Each row is one of 8 films with (100) faces, and the columns give its work function, maximum atomic spin moment, mean nearest-neighbour distance and surface energy as calculated with PBEsol using VASP.

<table>
<tr><th>crystal</th><th>crystal structure</th><th>film</th><th>work function (eV)</th><th>max. spin moment of an atom (μB)</th><th>mean nearest-neighbour distance (Å)</th><th>surface energy (J/m²)</th></tr>
<tr><td>FeCo(100)</td><td>Cmmm</td><td>5.6 Å</td><td>4.239</td><td>2.9</td><td>2.335</td><td>2.9</td></tr>
<tr><td>FeBiI(100)</td><td>Pmn2_1</td><td>3.7 Å</td><td>4.174</td><td>2.2</td><td>2.500</td><td>0.5</td></tr>
<tr><td>FeNi3(100)</td><td>I4/mmm</td><td>3.5 Å</td><td>4.848</td><td>3.0</td><td>2.372</td><td>2.7</td></tr>
<tr><td>CrFe4(100)</td><td>C2/m</td><td>17.2 Å</td><td>4.209</td><td>2.5</td><td>2.377</td><td>3.0</td></tr>
<tr><td>CoCuAg2(100)</td><td>Ama2</td><td>4.3 Å</td><td>4.710</td><td>1.7</td><td>2.491</td><td>1.3</td></tr>
<tr><td>CeAgSb2(100)</td><td>P4/nmm</td><td>6.5 Å</td><td>3.976</td><td>0.8</td><td>2.934</td><td>1.1</td></tr>
<tr><td>VO2(100)</td><td>rutile</td><td>9.1 Å</td><td>5.734</td><td>1.3</td><td>1.829</td><td>0.7</td></tr>
<tr><td>MnAlGe(100)</td><td>P4/nmm</td><td>7.7 Å</td><td>4.627</td><td>2.6</td><td>2.474</td><td>1.7</td></tr>
</table>

Compare the mean nearest-neighbour distance and work function columns: a larger mean nearest-neighbour distance tends to go with a smaller work function. FeCo(100) and CoCuAg2(100) break the rule: CoCuAg2(100) has a larger mean nearest-neighbour distance (2.491 Å against 2.335 Å) and still a larger work function (4.710 eV against 4.239 eV). Start with the extremes: the mean nearest-neighbour distance is largest for CeAgSb2(100), at 2.934 Å, and smallest for VO2(100), at 1.829 Å.